## Isotopically pure lattice thermal conductivity at 300 K and density of crystals of space group P-43m

Using PET-OMAD-S as implemented in UPET 0.3.1, we obtain the isotopically pure lattice thermal conductivity at 300 K and density of 11 crystals of space group P-43m, shown in the table.

| crystal | lattice thermal conductivity at 300 K, single isotopes (W/(m K)) | density (g/cm³) |
|---|---|---|
| Zn3CdS4 | 17 | 4.4 |
| ZnCd3S4 | 12 | 4.7 |
| In4Sb3P | 8 | 5.5 |
| In4As3P | 24 | 5.4 |
| AlB3N4 | 141 | 3.4 |
| MgBe3Se4 | 32 | 4.0 |
| Ga3InP4 | 51 | 4.3 |
| ZnBe3Se4 | 33 | 4.7 |
| GaIn3P4 | 42 | 4.6 |
| Cd4TeS3 | 6 | 5.2 |
| ZnHg3Te4 | 1 | 7.4 |

The highest density belongs to ZnHg3Te4, with 7.4 g/cm³. At the other end, the density of AlB3N4 is lowest, with 3.4 g/cm³. The data show a broad trend in which the density is lower where the isotopically pure lattice thermal conductivity at 300 K is higher.

ZnBe3Se4 departs from this trend: its isotopically pure lattice thermal conductivity at 300 K is higher than that of Zn3CdS4 (33 W/(m K) against 17 W/(m K)), yet its density is higher (4.7 g/cm³ against 4.4 g/cm³). In4As3P also departs from the trend. It has the higher isotopically pure lattice thermal conductivity at 300 K (24 W/(m K) against 12 W/(m K) for ZnCd3S4), yet its density is higher (5.4 g/cm³ against 4.7 g/cm³).